Below are 16 crystals that contain oxygen. Their maximum atomic spin moment, degree of spin polarisation near the Fermi level and density of states near the Fermi level were calculated using r2SCAN as implemented in GPAW. The mean atomic mass follows from the formula alone and needs no calculation.

```
crystal    structure  mean atomic mass (u)  max. spin moment of an atom (μB)  degree of spin polarisation (%)  DOS within 0.2 eV of the Fermi level (states/eV per atom)
NbFePb2O6     P4/mmm                    66                              4.04                               59                                                       0.11
Ba2NbFeO6     P4/mmm                    52                              3.96                               52                                                       0.14
Ba2HfRuO6     P4/mmm                    65                              1.59                               84                                                       0.20
FeRuSb2O6         Cm                    50                              4.02                              100                                                       0.23
MnHO2           Cmcm                    22                              3.79                              100                                                       0.30
BaSrZrVO6      F-43m                    46                              0.96                              100                                                       0.34
BaSrHfVO6      F-43m                    55                              0.98                              100                                                       0.35
Sr2TiCrO6      Fm-3m                    37                              1.97                              100                                                       0.37
Sr2HfCrO6      Fm-3m                    50                              1.99                              100                                                       0.40
SrNi2O3         Cmmm                    42                              0.39                               41                                                       0.42
Hf2ZnCuO6         R3                    58                              0.68                              100                                                       0.45
VHO2            Cmcm                    21                              1.84                              100                                                       0.45
ZnCuO2         I-42d                    40                              0.62                               94                                                       0.48
TiVO4          I-4m2                    27                              1.03                              100                                                       0.52
TiAlO3           R3c                    25                              0.81                              100                                                       0.56
LaSc2TiO6         R3                    37                              0.71                              100                                                       0.60
```

The density of states near the Fermi level ranges from 0.11 states/eV per atom for NbFePb2O6 to 0.60 states/eV per atom for LaSc2TiO6. In most cases a crystal with a higher density of states near the Fermi level has a smaller maximum atomic spin moment. Not every pair fits. VHO2 has a density of states near the Fermi level of 0.45 states/eV per atom and BaSrZrVO6 one of 0.34 states/eV per atom, yet the maximum atomic spin moment of VHO2 (1.84 μB) is larger than that of BaSrZrVO6 (0.96 μB). The 3 crystals that contain iron have a mean density of states near the Fermi level of 0.16 states/eV per atom, against 0.42 states/eV per atom for the rest.